Here we look at 10 point defects in crystals that contain silicon. Their change in volume per atom and density of states near the Fermi level, given in the table, come from calculations with PBEsol carried out in VASP.

```
crystal     crystal structure                      defect  change in volume (%)  DOS within 0.4 eV of the Fermi level (states/eV per atom)
Ni3PtSi4                   Pm                    16.7% Au                  4.50                                                      0.304
HfNi2Si2               I4/mmm  Co-doped, cell of 25 atoms                 -0.12                                                      0.557
NbSi2                  P6_222                    11.1% Ta                 -0.04                                                      0.323
TiSi                     Cmmm                    6.25% Ge                  0.70                                                      0.599
Ni5Pt3Si4                P3m1                    8.33% Bi                  5.00                                                      0.407
TaSiC2                 P6_3mc                    12.5% Sb                  0.90                                                      0.358
Si5Sn7                   P3m1                    4.76% Al                 -1.16                                                      0.199
PdPtIr2Si4                 Pm                    12.5% In                  3.57                                                      0.185
SnGeSiC                P6_3mc  Al-doped, cell of 32 atoms                  0.30                                                      0.111
TaNbSi2                  Pmm2                    12.5% As                  1.25                                                      0.453
```

The density of states near the Fermi level is highest for TiSi with 6.25% Ge, at 0.599 states/eV per atom, and lowest for Al-doped SnGeSiC, at 0.111 states/eV per atom. No clear connection between the change in volume per atom and the density of states near the Fermi level can be read from these values.